**Density of states near the Fermi level and distance to the site's neighbours of point defects in crystals that contain carbon from calculation**

The density of states near the Fermi level and distance to the site's neighbours in this table belong to 10 point defects in crystals that contain carbon and result from calculations with PBEsol in VASP.

| crystal | crystal structure | defect | DOS within 0.4 eV of the Fermi level (states/eV per atom) | mean distance to neighbours (Å) |
|---|---|---|---|---|
| Zr2CS | P6_3/mmc | Hf-doped, cell of 32 atoms | 0.2 | 2.2774 |
| Ti4CN | I-4m2 | O-doped, cell of 30 atoms | 0.6 | 2.0892 |
| Hf4CN | Cmmm | W-doped, cell of 24 atoms | 0.4 | 2.1488 |
| Zr3HfC4 | Pm-3m | W-doped, cell of 32 atoms | 0.2 | 2.2469 |
| Cr2Mo2CN3 | P3m1 | 12.5% V | 0.4 | 2.0574 |
| VWCN | R3m | 14.3% O | 0.5 | 2.3324 |
| WMoC | I-4m2 | P-doped, cell of 30 atoms | 0.4 | 2.3074 |
| Nb2CS | P6_3/mmc | Te-doped, cell of 32 atoms | 0.4 | 2.7496 |
| ZrTa5C6 | P-3m1 | 16.7% B | 0.3 | 2.2646 |
| HfTi3CN | Amm2 | W-doped, cell of 24 atoms | 0.5 | 2.1209 |

If you sort by density of states near the Fermi level, the distances to the site's neighbours come out with no clear pattern.